**Table: band gaps for crystals of space group P3m1 that contain sulfur**

Below are 13 crystals of space group P3m1 that contain sulfur with their band gaps. The values were calculated with HSE06@PBE, using GPAW 26.7.0. The crystal structures had been relaxed with PBEsol before these calculations. For completeness: the mean atomic mass is derived from the formula alone.

```
crystal     mean atomic mass (u)  band gap (eV)
ZnS                        48.72          3.426
MgBeHg2S4                  70.34          1.190
Mg3CdS4                    39.20          3.160
MgZn5Te2S4                 61.22          1.002
MgCdHgS3                   72.25          1.704
BaZrS3                     64.95          2.282
Mg3Zn5SeS7                 43.95          2.840
MgZn5Te3S3                 69.18          1.302
Mg3Zn2CdS6                 42.37          3.014
Cd5HgSeS5                  83.49          1.354
Mg3Hg5SeS7                 86.20          0.819
Be2CdHgS4                  57.41          1.896
Mg3Cd5SeS7                 58.65          2.082
```

On the whole, the mean atomic mass is lower where the band gap is larger. Compare MgCdHgS3 with MgZn5Te2S4: band gap 1.704 eV against 1.002 eV, mean atomic mass 72.25 u against 61.22 u. The band gap of MgCdHgS3 is larger, and still its mean atomic mass is higher. Split the table by whether the crystals contain mercury: the 5 that do average 1.393 eV in band gap, the others 2.389 eV.